Calculations with SevenNet-l3i5 in SevenNet 0.13.0 give the lattice parameter c, volume per atom, bulk modulus and transverse speed of sound shown here. The set holds 13 crystals with the wurtzite structure.

```
crystal  c (Å)  volume per atom (Å³)  bulk modulus (GPa)  transverse speed of sound (km/s)
AlN       5.01                  10.6               197.8                              5.99
GaN       5.24                  11.7               175.1                              4.00
InN       5.79                  16.1               126.4                              2.76
AlP       6.37                  20.9                85.3                              4.20
SiGe      6.49                  21.9                72.0                              3.18
InP       6.89                  26.5                60.3                              2.78
CdS       6.86                  26.2                53.2                              1.81
InAs      7.12                  29.5                49.9                              2.01
HgS       6.95                  27.1                48.9                              1.37
CuBr      6.61                  23.1                46.0                              1.37
InSb      7.69                  36.6                36.5                              1.45
GePb      7.56                  33.4                33.5                              0.77
MgTe      7.48                  34.5                31.4                              1.72
```

Crystals with a higher bulk modulus mostly have a smaller volume per atom. The trend is not strict. One exception is InP compared with CuBr. The bulk modulus of InP is higher (60.3 GPa against 46.0 GPa). Its volume per atom, 26.5 Å³, is still larger than the 23.1 Å³ of CuBr. Replace one element by the next one down its group: InN 126.4 GPa, InP 60.3 GPa, InAs 49.9 GPa, InSb 36.5 GPa. Each step lowers the bulk modulus.